The table below lists the calculated lattice parameter a, minimum direct gap and elastic constant C11 of 6 crystals with the cubic perovskite structure that contain chlorine, obtained with PBE in VASP.

| crystal | a (Å) | minimum direct gap (eV) | C11 (GPa) |
|---|---|---|---|
| CsCaCl3 | 5.4652 | 5.55 | 51.2 |
| KCdCl3 | 5.2565 | 2.40 | 56.0 |
| RbCdCl3 | 5.2822 | 2.30 | 54.8 |
| CsPbCl3 | 5.7160 | 2.18 | 49.8 |
| KPbCl3 | 5.6904 | 2.17 | 51.6 |
| CsCdCl3 | 5.3270 | 2.12 | 52.8 |

At one end of the range sits KCdCl3, with an elastic constant C11 of 56.0 GPa. At the other end is CsPbCl3, with 49.8 GPa. The elastic constant C11 and the lattice parameter a tend to run counter to each other, with a higher elastic constant C11 generally accompanied by a smaller lattice parameter a. Still, there are departures from the trend, such as KPbCl3 and CsCaCl3. Here KPbCl3 has the higher elastic constant C11, at 51.6 GPa against 51.2 GPa, while its lattice parameter a is larger, at 5.6904 Å against 5.4652 Å. The series KCdCl3 56.0 GPa, RbCdCl3 54.8 GPa, CsCdCl3 52.8 GPa shows the elastic constant C11 dropping steadily as one element moves down its group.